**Computed formation energy, lattice parameter a, lattice parameter b and density of crystals of space group Pm that contain phosphorus**

The formation energy, lattice parameter a, lattice parameter b and density of 6 crystals of space group Pm that contain phosphorus were determined by PW91 calculations in GPAW and are presented below.

```
crystal       formation energy (eV/atom)  a (Å)  b (Å)  density (g/cm³)
Ga5InSb3P3                        -0.235  7.279  4.199            4.881
Ga6Sb3AsP2                        -0.232  7.238  4.182            4.932
Ga5InSb2AsP3                      -0.271  7.184  4.145            4.810
Ga5InSbAs2P3                      -0.305  7.098  4.095            4.725
Ga5InAs3P3                        -0.350  7.001  4.043            4.630
Al4Sb2AsP                         -0.374  5.880  4.180            3.685
```

A larger lattice parameter b is, for the most part, accompanied by a larger lattice parameter a. This tendency is not without exceptions. Although Al4Sb2AsP has the larger lattice parameter b (4.180 Å against 4.095 Å for Ga5InSbAs2P3), its lattice parameter a of 5.880 Å is smaller than that of Ga5InSbAs2P3, 7.098 Å. The largest lattice parameter b in the table, 4.199 Å, belongs to Ga5InSb3P3, and the smallest, 4.043 Å, to Ga5InAs3P3.